For 6 films that contain antimony, we calculated the electron affinity, ionisation energy and band gap with PBE+D3(BJ), using GPAW. The results are collected in the table. For the structure relaxation, PBE was used, which is not the method behind the values shown here.

| crystal | crystal structure | film | electron affinity (eV) | ionisation energy (eV) | band gap (eV) |
|---|---|---|---|---|---|
| Li2AgSb(100) | Cmcm | 4.0 Å | 2.6 | 2.814 | 0.185 |
| AlGa2SbAs2(11-20) | P3m1 | 6.3 Å | 4.6 | 4.878 | 0.281 |
| InSb(110) | zinc blende | 14.1 Å | 4.1 | 4.522 | 0.414 |
| In2SbP(110) | – | 9 Å, P at the surface | 4.3 | 4.780 | 0.524 |
| In3SbAsP(11-20) | P3m1 | 8.9 Å | 4.0 | 4.860 | 0.825 |
| Al3Sb2As(11-20) | P3m1 | 8.6 Å | 4.1 | 4.990 | 0.869 |

With 0.869 eV, the band gap of Al3Sb2As(11-20) is the largest in this table. The band gap of Li2AgSb(100), 0.185 eV, is the smallest. Crystals with a higher ionisation energy tend to have a larger band gap as well. Not every pair fits. Take AlGa2SbAs2(11-20) (ionisation energy 4.878 eV, band gap 0.281 eV) and In2SbP(110) (ionisation energy 4.780 eV, band gap 0.524 eV): AlGa2SbAs2(11-20) has the higher ionisation energy, yet its band gap is smaller. Among the crystals in the table, 3 contain arsenic. Their mean band gap is 0.658 eV, compared with 0.374 eV for all others. In2SbP(110) and In3SbAsP(11-20) have nearly the same ionisation energy (4.780 eV and 4.860 eV), but their band gap differs clearly: 0.524 eV against 0.825 eV.